Computed Fermi velocity and density of states near the Fermi level of crystals that contain titanium

I computed Fermi velocity and density of states near the Fermi level for 11 crystals that contain titanium with rev-vdW-DF2, using VASP. The results are in the table. Before computing the values, I relaxed the structures with r2SCAN. I took the mean atomic mass from the formula, not from the calculations.

| crystal | structure | mean Fermi velocity (×10⁵ m/s) | DOS within 0.2 eV of the Fermi level (states/eV per atom) | mean atomic mass (u) |
|---|---|---|---|---|
| TiVCN | R3m | 4.2 | 0.43 | 31.21 |
| TiNbC2 | P4/mmm | 6.3 | 0.33 | 41.20 |
| Ti2AlCu | Cmmm | 3.0 | 1.07 | 46.57 |
| TiVSiGe | Cmm2 | 3.0 | 0.68 | 49.88 |
| TiNbSiGe | Cmm2 | 4.0 | 0.51 | 60.37 |
| TiTaCN | R3m | 6.5 | 0.34 | 63.71 |
| Ti2CuRu | P4/mmm | 2.6 | 0.98 | 65.09 |
| TiAl2W | Pmmm | 4.2 | 0.53 | 71.42 |
| HfTiSiGe | Cmm2 | 3.6 | 0.53 | 81.77 |
| TiTaRu2 | P4/mmm | 2.9 | 0.94 | 107.74 |
| TiPt3 | Cu3Au type | 2.5 | 0.45 | 158.28 |

The density of states near the Fermi level ranges from 0.33 states/eV per atom for TiNbC2 to 1.07 states/eV per atom for Ti2AlCu. The density of states near the Fermi level and the Fermi velocity tend to move in opposite directions here. Ti2AlCu and TiPt3 go against this. Ti2AlCu has the higher density of states near the Fermi level (1.07 states/eV per atom against 0.45 states/eV per atom), yet its Fermi velocity is higher: 3.0 ×10⁵ m/s against 2.5 ×10⁵ m/s. I split the table: 3 crystals contain carbon, with a mean density of states near the Fermi level of 0.37 states/eV per atom. The rest have a mean of 0.71 states/eV per atom.